The table lists the ionisation energy, minimum direct gap and mean nearest-neighbour distance of 12 films that contain phosphorus, calculated with r2SCAN in VASP.

| crystal | crystal structure | film | ionisation energy (eV) | minimum direct gap (eV) | mean nearest-neighbour distance (Å) |
|---|---|---|---|---|---|
| Na3P(10-10) | P6_3/mmc | 4.3 Å | 2.224 | 0.2 | 2.64 |
| In3AsP2(11-20) | P3m1 | 4.2 Å | 5.517 | 2.1 | 2.51 |
| Al2GaInSb2P2(010) | Cm | 6.2 Å | 5.170 | 1.0 | 2.46 |
| Ga3Sb2P(100) | Imm2 | 8.3 Å | 4.999 | 1.2 | 2.44 |
| AlInP2(100) | P-4m2 | 18.0 Å | 5.545 | 1.8 | 2.43 |
| Al5SbAs3P(010) | Cm | 4.1 Å | 5.889 | 2.3 | 2.37 |
| Al3AsP2(010) | Imm2 | 5.9 Å | 5.528 | 0.9 | 2.35 |
| In3AsPN(11-20) | P3m1 | 7.9 Å | 5.296 | 0.9 | 2.34 |
| Al2InP3(11-20) | P3m1 | 4.0 Å | 6.115 | 2.6 | 2.32 |
| AlGa2InP4(010) | Cm | 3.9 Å | 5.975 | 2.4 | 2.31 |
| B3AsP2(11-20) | P3m1 | 8.1 Å | 5.719 | 1.0 | 1.94 |
| BiPO4(001) | Cmcm | 3.6 Å | 7.384 | 3.6 | 1.65 |

The minimum direct gap tends to be larger where the ionisation energy is higher. One exception: Al3AsP2(010) has a higher ionisation energy than Ga3Sb2P(100) (5.528 eV against 4.999 eV), while its minimum direct gap is smaller (0.9 eV against 1.2 eV). BiPO4(001) has the largest minimum direct gap in the table (3.6 eV), and Na3P(10-10) has the smallest (0.2 eV).